# Crystals that contain oxygen: densities

Calculations with PBE in the unnamed code gave the densities listed here. The table holds 13 crystals that contain oxygen. The mean atomic mass is not a calculated result. It follows from the formula.

```json
[
  {"crystal": "Mg8O7", "structure": "Fm-3m", "density (g/cm³)": 3.26, "mean atomic mass (u)": 20},
  {"crystal": "ScSi2O3", "structure": "P-62m", "density (g/cm³)": 3.08, "mean atomic mass (u)": 25},
  {"crystal": "VO2", "structure": "P4_2/mnm", "density (g/cm³)": 4.62, "mean atomic mass (u)": 28},
  {"crystal": "Ca3O", "structure": "I4/mmm", "density (g/cm³)": 2.06, "mean atomic mass (u)": 34},
  {"crystal": "MgZn5O6", "structure": "P3m1", "density (g/cm³)": 5.03, "mean atomic mass (u)": 37},
  {"crystal": "Zr2PdO6", "structure": "Fm-3m", "density (g/cm³)": 6.71, "mean atomic mass (u)": 43},
  {"crystal": "Ca2SeO", "structure": "P4/mmm", "density (g/cm³)": 3.46, "mean atomic mass (u)": 44},
  {"crystal": "KZnWO4", "structure": "F-43m", "density (g/cm³)": 3.52, "mean atomic mass (u)": 50},
  {"crystal": "K2TaO3", "structure": "P6/mmm", "density (g/cm³)": 4.31, "mean atomic mass (u)": 51},
  {"crystal": "ZrO", "structure": "P-62m", "density (g/cm³)": 6.84, "mean atomic mass (u)": 54},
  {"crystal": "In3O2", "structure": "P-3m1", "density (g/cm³)": 6.67, "mean atomic mass (u)": 75},
  {"crystal": "EuO", "structure": "rock salt", "density (g/cm³)": 8.60, "mean atomic mass (u)": 84},
  {"crystal": "Ge2Sb3O", "structure": "I4/mmm", "density (g/cm³)": 5.82, "mean atomic mass (u)": 88}
]
```

EuO has the highest density, at 8.60 g/cm³. Ca3O has the lowest, at 2.06 g/cm³. As a rule, a higher mean atomic mass comes with a higher density. The rule is not strict. The tendency does not hold for Ca2SeO and VO2. The mean atomic mass is 44 u for Ca2SeO and 28 u for VO2. The density is 3.46 g/cm³ for Ca2SeO and 4.62 g/cm³ for VO2, so lower for Ca2SeO. Compare Ca2SeO and VO2. The atoms of Ca2SeO are heavier, but each takes up 21.0 Å³, while in VO2 each takes up 9.9 Å³. Density equals mean atomic mass over volume per atom. So the larger volume makes Ca2SeO the less dense crystal.